Films that contain selenium and their electron affinity, surface energy and band gap

Each row of the table is one of 6 films that contain selenium. The columns give the electron affinity, surface energy and band gap. These are results of PBEsol calculations in VASP.

```
crystal,crystal structure,film,electron affinity (eV),surface energy (J/m²),band gap (eV)
GaCuSe2(110),I-42d,9.8 Å,4.119,0.424,1.1
GeSe2(110),I-42d,6.1 Å,4.284,0.472,1.4
Ga2Se3(0001),P6_122,6.4 Å,3.985,0.044,1.7
Gd2SeO2(101),I4/mmm,3.6 Å,2.357,0.724,2.0
Zn4Se3S(11-20),R3m,3.9 Å,3.311,0.344,2.5
Zn5SeS4(100),Imm2,3.8 Å,3.249,0.401,2.8
```

The largest electron affinity in the table belongs to GeSe2(110), at 4.284 eV. The smallest belongs to Gd2SeO2(101), at 2.357 eV. Crystals with a larger band gap mostly have a smaller electron affinity. An exception is GeSe2(110). Its band gap of 1.4 eV is larger than the 1.1 eV of GaCuSe2(110). Its electron affinity of 4.284 eV is larger than the 4.119 eV of GaCuSe2(110).